### Results for crystals of space group Pm-3m: Debye temperature and density

We calculated the Debye temperature and density of 8 crystals of space group Pm-3m with LDA as implemented in VASP, and the values are collected in the table.

| crystal | elastic Debye temperature (K) | density (g/cm³) |
|---|---|---|
| RbAg3Cl4 | 182 | 5.2 |
| Ba3SnO | 232 | 6.0 |
| YIn3N4 | 526 | 7.9 |
| Fe3RhN | 530 | 9.3 |
| RhRu3N | 548 | 11.5 |
| Fe4N | 604 | 8.1 |
| Mn3RhN | 698 | 9.4 |
| ScAl3N4 | 1102 | 4.2 |

Among these crystals, the density reached its maximum of 11.5 g/cm³ for RhRu3N and its minimum of 4.2 g/cm³ for ScAl3N4. The data gave no indication that the Debye temperature and the density were related. For the 3 crystals that contain rhodium, the density averaged 10.1 g/cm³. The other crystals averaged 6.3 g/cm³.